Band gap, mean nearest-neighbour distance and effective electron mass of single layers

The table holds calculated band gap, mean nearest-neighbour distance and effective electron mass of 13 single layers. Method: PBEsol. Program: SIESTA.

| crystal | band gap (eV) | mean nearest-neighbour distance (Å) | electron mass (mₑ) |
|---|---|---|---|
| Bi2Te3 | 1.01 | 3.097 | 0.092 |
| SnBiSbTe4 | 0.76 | 3.081 | 0.104 |
| Bi2Te2S | 0.90 | 2.913 | 0.111 |
| Bi2S3 | 1.04 | 2.792 | 0.144 |
| ScSnSbTe4 | 0.65 | 2.993 | 0.197 |
| YSnSbTe4 | 0.63 | 3.048 | 0.224 |
| LaSnSbTe4 | 0.71 | 3.096 | 0.261 |
| HfTe2I2 | 1.01 | 2.837 | 0.564 |
| ZrMo2O8 | 3.08 | 1.792 | 0.627 |
| Sb2AsPO8 | 3.13 | 1.712 | 0.706 |
| PtTeS | 0.71 | 2.524 | 0.942 |
| Pt4Te4SeS3 | 0.79 | 2.530 | 1.117 |
| YTe2I2 | 0.89 | 2.870 | 1.503 |

The effective electron mass is largest for YTe2I2 (1.503 mₑ) and smallest for Bi2Te3 (0.092 mₑ). A larger effective electron mass mostly goes with a smaller mean nearest-neighbour distance. LaSnSbTe4 does not follow this. Its effective electron mass is larger than that of Bi2Te2S, 0.261 mₑ against 0.111 mₑ. Yet its mean nearest-neighbour distance is larger: 3.096 Å against 2.913 Å. YTe2I2 and ZrMo2O8 likewise do not follow the tendency. For YTe2I2, the effective electron mass is 1.503 mₑ. For ZrMo2O8, it is 0.627 mₑ. The mean nearest-neighbour distance is 2.870 Å for YTe2I2 and 1.792 Å for ZrMo2O8. So YTe2I2 has the larger effective electron mass, but its mean nearest-neighbour distance is larger.